# Calculated densities of states near the Fermi level for crystals of three elements

For 8 crystals of three elements, the densities of states near the Fermi level given here were computed with PBEsol, using FLEUR. Before these calculations, each structure was relaxed with PBE. Mean atomic masses are listed for reference. They follow from the formulas rather than from the calculations.

```
crystal,structure,mean atomic mass (u),DOS within 0.2 eV of the Fermi level (states/eV per atom)
YHf2Nb,Pmm2,134.7,1.03
Li2CdPt,F-43m,80.3,0.31
ScCo3B2,P6/mmm,40.6,0.55
Cu3GeTe,Pmmm,78.2,0.57
CoNi2Pt,C2/m,92.8,1.30
YTiO3,cubic perovskite,37.0,0.38
CdGeB4,Pmmm,38.0,0.25
Cs2TaCl6,Fm-3m,73.3,0.99
```

No crystal here exceeds CoNi2Pt in density of states near the Fermi level, and none falls below CdGeB4, whose value of 0.25 states/eV per atom compares with 1.30 states/eV per atom for CoNi2Pt. As a rule, though with exceptions, a crystal whose mean atomic mass is higher also has a higher density of states near the Fermi level. Among the crystals that break the pattern are Li2CdPt and ScCo3B2, where a higher mean atomic mass for Li2CdPt (80.3 u against 40.6 u) goes with a lower density of states near the Fermi level (0.31 states/eV per atom against 0.55 states/eV per atom).